# Films with (100) faces compared by ionisation energy, minimum direct gap and electron affinity

The table below lists the ionisation energy, minimum direct gap and electron affinity of 7 films with (100) faces, calculated with SCAN in VASP. Prior to the calculations, each structure was relaxed with PBE.

```
crystal        crystal structure                     film  ionisation energy (eV)  minimum direct gap (eV)  electron affinity (eV)
Ga2O3(100)                     –  12 Å, Ga at the surface                    7.40                     2.52                    4.88
CaMgH4(100)               P2_1/m                    5.8 Å                    6.00                     3.62                    2.81
In2SeS(100)               Pmn2_1                    4.1 Å                    5.82                     1.51                    4.50
SrHfO3(100)               I4/mcm                    5.8 Å                    5.56                     4.15                    1.51
GaIn4As5(100)               Imm2                    6.5 Å                    5.12                     0.87                    4.42
Si5Ge(100)                  Imm2          5.8 Å, H-capped                    5.04                     1.73                    3.31
Na3HF2(100)                 C2/m                   10.0 Å                    4.73                     4.25                    0.58
```

The largest minimum direct gap in the table belongs to Na3HF2(100) (4.25 eV), the smallest to GaIn4As5(100) (0.87 eV). As a general tendency, a larger minimum direct gap goes with a smaller electron affinity in this table. One exception: Ga2O3(100) has the larger minimum direct gap (2.52 eV against 0.87 eV for GaIn4As5(100)), yet its electron affinity (4.88 eV) is larger than that of GaIn4As5(100) (4.42 eV).